### Calculated band gap, formation energy, density and volume per atom of crystals that contain caesium

For 9 crystals that contain caesium, the table reports the band gap, formation energy, density and volume per atom. All entries come from PBEsol calculations that we run in SIESTA.

| crystal | band gap (eV) | formation energy (eV/atom) | density (g/cm³) | volume per atom (Å³) |
|---|---|---|---|---|
| Cs4CaPb3Br12 (Im-3m) | 2.3 | −1.7326 | 4.5 | 39.6 |
| Cs2TiCl6 (Fm-3m) | 2.2 | −2.0962 | 3.3 | 29.2 |
| Cs2TaNbO6 (Pmm2) | 1.8 | −2.7047 | 6.0 | 17.5 |
| CsLi2Sb (Heusler) | 0.7 | −0.4548 | 4.1 | 27.4 |
| CsCd4As3 (P4/mmm) | 0.2 | −0.2635 | 6.3 | 26.7 |
| CsVCl3 (P6_3/mmc) | 0.0 | −1.7935 | 3.8 | 25.5 |
| CsCdH3 (cubic perovskite) | 0.0 | −0.1739 | 5.4 | 15.2 |
| Cs4BaNa7 (P-3m1) | 0.0 | −0.0249 | 2.1 | 54.0 |
| CsHg4As3 (P4/mmm) | 0.0 | −0.1512 | 9.3 | 25.9 |

A larger band gap mostly goes with a lower formation energy in this set. CsCd4As3 and CsVCl3 illustrate a departure: the band gap is 0.2 eV for CsCd4As3 and 0.0 eV for CsVCl3, but the formation energy of CsCd4As3 (−0.2635 eV/atom) is higher than that of CsVCl3 (−1.7935 eV/atom).